For each of 9 point defects in crystals that contain silver, the table records the outward shift of the neighbours, density of states near the Fermi level and maximum shift of a host atom as calculated with PBEsol in VASP.

```
crystal,crystal structure,defect,mean outward shift of neighbours (Å),DOS within 0.4 eV of the Fermi level (states/eV per atom),max. shift of a host atom (Å)
MgAgSb,I-4m2,"Ag-on-Mg antisite, +1.2% biaxial strain in the (001) plane, cell of 24 atoms",0.006,0.2,0.1
Ag6AuPd,P4/mmm,"Ag-on-Au antisite, cell of 32 atoms",-0.002,0.3,0.0
NaAg2,cubic Laves,"Na vacancy, cell of 23 atoms",-0.022,0.3,0.2
MgCdAg2,Heusler,"Mg-on-Cd antisite, cell of 32 atoms",-0.033,0.3,0.0
Mg2AgPt,P4/mmm,"Mg vacancy, cell of 31 atoms",-0.041,0.3,0.1
AlCu6Ag7,Pm,"Ag vacancy (next to 8 Ag, 2 Al and 2 Cu), cell of 27 atoms",-0.053,0.3,0.2
Li3Ag,Fm-3m,"Ag vacancy, cell of 31 atoms",-0.054,0.4,0.2
AlCu2Ag2,I4mm,"Ag vacancy (next to 8 Ag and 5 Cu), cell of 24 atoms",-0.060,0.3,0.2
AgSe,zinc blende,"Ag vacancy, cell of 31 atoms",-0.607,0.8,0.6
```

The outward shift of the neighbours is largest for the Ag-on-Mg antisite in MgAgSb and smallest for the Ag vacancy in AgSe, the two values being 0.006 Å and −0.607 Å. On the whole, the outward shift of the neighbours is smaller where the density of states near the Fermi level is higher. One exception is the Ag vacancy in Li3Ag: its density of states near the Fermi level of 0.4 states/eV per atom is higher than the 0.3 states/eV per atom of the Ag vacancy in AlCu2Ag2, but its outward shift of the neighbours, −0.054 Å, is larger than that of the Ag vacancy in AlCu2Ag2, −0.060 Å.